Defect formation energy, gap between filled and empty levels, maximum atomic spin moment and maximum shift of a host atom computed for tantalum vacancies in crystals that contain oxygen

For 8 tantalum vacancies in crystals that contain oxygen, defect formation energy, gap between filled and empty levels, maximum atomic spin moment and maximum shift of a host atom were computed at the r2SCAN level with VASP 6.6.1, as listed below.

| crystal | crystal structure | defect | defect formation energy (eV) | gap between filled and empty levels (eV) | max. spin moment of an atom (μB) | max. shift of a host atom (Å) |
|---|---|---|---|---|---|---|
| TaAgO3 | R-3c | Ta vacancy, cell of 39 atoms | 14.505 | 0.100 | 0.36 | 1.0 |
| Ta2O5 | C2/c | Ta vacancy, cell of 27 atoms | 14.492 | 1.629 | 0.38 | 1.7 |
| Ta3NbO10 | P1 | Ta vacancy (site 1 of 3), cell of 27 atoms | 14.405 | 1.954 | 0.43 | 1.7 |
| K2TaNbO6 | Fm-3m | Ta vacancy, cell of 39 atoms | 18.976 | 0.000 | 0.52 | 0.1 |
| KTaO3 | cubic perovskite | Ta vacancy, cell of 34 atoms | 19.598 | 0.000 | 0.57 | 0.2 |
| YScTa2O8 | P2 | Ta vacancy (site 1 of 2), cell of 23 atoms | 18.363 | 0.066 | 0.78 | 0.8 |
| LuTaO4 | P2/c | Ta vacancy, cell of 23 atoms | 17.855 | 0.098 | 0.96 | 0.2 |
| LuScTa2O8 | C2 | Ta vacancy (site 1 of 2), cell of 23 atoms | 17.683 | 0.046 | 1.06 | 0.4 |

A larger maximum shift of a host atom tends to go with a larger gap between filled and empty levels in this set. The Ta vacancy in LuScTa2O8 and the Ta vacancy in LuTaO4 go against this: the Ta vacancy in LuScTa2O8 has the larger maximum shift of a host atom (0.4 Å against 0.2 Å), yet its gap between filled and empty levels is smaller, 0.046 eV against 0.098 eV.

Defect energies are for neutral defects, with atoms exchanged with the pure elements.